# Change in volume per atom, maximum gap near the Fermi level and distance to the site's neighbours for a set of point defects in crystals that contain copper

For 13 point defects in crystals that contain copper, the table gives the change in volume per atom, maximum gap near the Fermi level and distance to the site's neighbours. The calculations used PBE as implemented in VASP 6.6.1.

| crystal | crystal structure | defect | change in volume (%) | max. gap near the Fermi level (eV) | mean distance to neighbours (Å) |
|---|---|---|---|---|---|
| Cu3AgO2 | R-3m | Li-doped, cell of 24 atoms | −2.81 | 0.7 | 1.831 |
| GaCuO2 | P6_3/mmc | 25% Zn | 0.91 | 0.4 | 2.068 |
| Cu2O | Pn-3m | Cd-doped, cell of 24 atoms | 4.10 | 0.2 | 2.281 |
| InCuO2 | R-3m | Pb-doped, cell of 28 atoms | 3.40 | 0.7 | 2.343 |
| CuI | wurtzite | Se-doped, cell of 36 atoms | −1.47 | 1.2 | 2.351 |
| CuAg3Cl4 | P-43m | Mg-doped, cell of 32 atoms | 2.22 | 0.4 | 2.388 |
| Cu3Ag3N2 | P-4m2 | Cd-doped, cell of 32 atoms | 1.81 | 0.2 | 2.396 |
| LaCuSO | Cmme | 12.5% Mg, +0.5% biaxial strain in the (110) plane | 1.16 | 1.8 | 2.434 |
| CuHgSBr | Pmma | 25% Se | −0.48 | 0.3 | 2.467 |
| AlGaCu2S4 | I-4 | Cd-doped, cell of 32 atoms | 1.99 | 1.1 | 2.507 |
| Cu2ZnSnS4 | I-4 | Pb-doped, cell of 32 atoms | 5.48 | 0.4 | 2.781 |
| RbCuTe | P4/nmm | 12.5% Zn, +1% biaxial strain in the (001) plane | 0.22 | 0.2 | 2.803 |
| AlCuS2 | I-42d | I-doped, cell of 32 atoms | 3.38 | 1.0 | 2.996 |

No clear relation between the change in volume per atom and the maximum gap near the Fermi level is apparent in these data.